For 11 crystals of space group I4/mmm, the density of states near the Fermi level and Fermi velocity were determined by calculation. The method was PBEsol+SOC and the code was FLEUR MaX-R8.1. The crystal structures had previously been relaxed with PBEsol.

| crystal | DOS within 0.2 eV of the Fermi level (states/eV per atom) | mean Fermi velocity (×10⁵ m/s) |
|---|---|---|
| Sn | 0.54 | 14.944 |
| LiAg3 | 0.29 | 10.680 |
| Pt2Si | 0.26 | 9.591 |
| TaMo2 | 0.43 | 7.757 |
| WMo2 | 0.56 | 7.161 |
| TiMo2 | 0.77 | 4.989 |
| NbPd3 | 0.47 | 4.571 |
| TiW2 | 0.87 | 4.563 |
| Zr2Ag | 0.63 | 4.149 |
| NbNi3 | 0.42 | 4.020 |
| NbAl3 | 0.16 | 2.860 |

Across the table, the density of states near the Fermi level spans from 0.16 states/eV per atom in NbAl3 up to 0.87 states/eV per atom in TiW2. The data provide no clear evidence of a correlation between the Fermi velocity and the density of states near the Fermi level. Comparing NbPd3 with TiW2, the Fermi velocity is almost unchanged (4.571 ×10⁵ m/s and 4.563 ×10⁵ m/s), yet the density of states near the Fermi level separates them clearly, with 0.47 states/eV per atom and 0.87 states/eV per atom.